This brief covers 10 point defects in crystals that contain nickel. For each, it gives density of states near the Fermi level and maximum atomic spin moment. The values come from LDA calculations run in FLEUR. The geometries are PBE-relaxed.

```
crystal    crystal structure                                          defect  DOS within 0.4 eV of the Fermi level (states/eV per atom)  max. spin moment of an atom (μB)
Fe2CoNi               P4/mmm                                          25% Cu                                                        1.2                             2.643
GaNi3             Cu3Au type                      Bi-doped, cell of 32 atoms                                                        0.9                             0.000
FeNiPt2               P4/mmm                                          25% Al                                                        1.1                             2.853
CoNiPd2               P4/mmm                                          25% Cu                                                        1.4                             1.976
AlNi                  P4/mmm   25% Fe, −1% biaxial strain in the (001) plane                                                        0.5                             0.505
MnNiGe              P6_3/mmc  25% Al, −2% biaxial strain in the (0001) plane                                                        0.8                             2.642
Co3Ni2Pt2             I4/mmm                                          25% Ag                                                        1.4                             1.751
MnNi2Sb              Heusler                                          25% Li                                                        0.5                             3.562
Co2NiCu3               P-3m1                                          25% Pd                                                        0.9                             1.659
Fe3Ni2                P4/mmm                                          25% Co                                                        1.2                             2.542
```

The maximum atomic spin moment spans from 0.000 μB for Bi-doped GaNi3 to 3.562 μB for MnNi2Sb with 25% Li. There is no clear pattern between the maximum atomic spin moment and the density of states near the Fermi level in this data.